### Worked example on crystals that contain silicon: elastic constant C33, elastic constant C44 and elastic constant C13

In the table, 13 crystals that contain silicon appear with their elastic constant C33, elastic constant C44 and elastic constant C13. Each value was calculated with MACE-MPA-0+D3(BJ) in MACE.

```
crystal      structure  C33 (GPa)  C44 (GPa)  C13 (GPa)
SiPbCl6           P312         21       0.88          3
Sr3Si6N2O12        P-3        105      36.83         32
Au2HgSiTe4       I-42m         51      11.81         45
Be2SiGeAs4         I-4        121      57.41         69
Be2SiGeP4          I-4        142      74.57         78
Zr3Si3N8           P-6        240      12.95         79
Si5SnC6           P3m1        472     109.68         83
Zr3Si3N8            R3        270      59.16         86
Ca2SiGeN4          I-4        127      92.30        100
HfSiC2          P6_3mc        321       1.85        120
HfSi5N8           R-3m        615     203.78        120
LaNbSi2O8        I-4m2        422      50.81        128
ZrHfSiGeO8         I-4        322      77.89        149
```

On the whole, the elastic constant C33 was higher where the elastic constant C13 was higher. For HfSiC2 compared with Si5SnC6, the tendency was reversed. The elastic constant C13 was 120 GPa against 83 GPa, while the elastic constant C33 was 321 GPa against 472 GPa, so HfSiC2 had the higher elastic constant C13 and still the lower elastic constant C33.